A table of films with (010) faces that contain silicon with their surface energy, work function and mean nearest-neighbour distance

The table covers 12 films with (010) faces that contain silicon. Its columns give the surface energy, work function and mean nearest-neighbour distance, computed with PBE in VASP 6.6.1.

```
crystal        crystal structure    film  surface energy (J/m²)  work function (eV)  mean nearest-neighbour distance (Å)
PtIrSi2(010)              P2_1/m   7.2 Å                   1.85               4.837                                2.358
CoNiSi2(010)              Pmc2_1  11.7 Å                   2.91               4.181                                2.257
HfTiSi4(010)                Amm2   5.4 Å                   2.01               4.471                                2.517
TiNiSi(010)                 Pnma   3.7 Å                   2.22               4.430                                2.352
WMoSi4(010)                 Cmmm  15.8 Å                   2.41               4.467                                2.575
SrZn2Si2(010)               Imm2   8.9 Å                   0.61               3.483                                2.635
CoPdSi2(010)              P2_1/m   6.6 Å                   1.74               4.654                                2.257
HfPtSi(010)                 Pnma   7.8 Å                   2.26               4.523                                2.529
PdPtSi2(010)              Pmc2_1   6.1 Å                   1.83               4.886                                2.393
CoNiSiGe(010)             Pmc2_1   5.9 Å                   1.90               4.287                                2.267
TiPdSi2(010)              P2_1/m   5.3 Å                   1.36               4.354                                2.445
Pt2SiGe(010)              P2_1/m   7.4 Å                   1.20               4.701                                2.416
```

CoNiSi2(010) has a mean nearest-neighbour distance of 2.257 Å, and CoNiSiGe(010) one of 2.267 Å. That is nearly the same. Yet the surface energy is 2.91 J/m² for CoNiSi2(010) and 1.90 J/m² for CoNiSiGe(010). The mean nearest-neighbour distance says little about the surface energy here. The two do not follow each other in any clear way.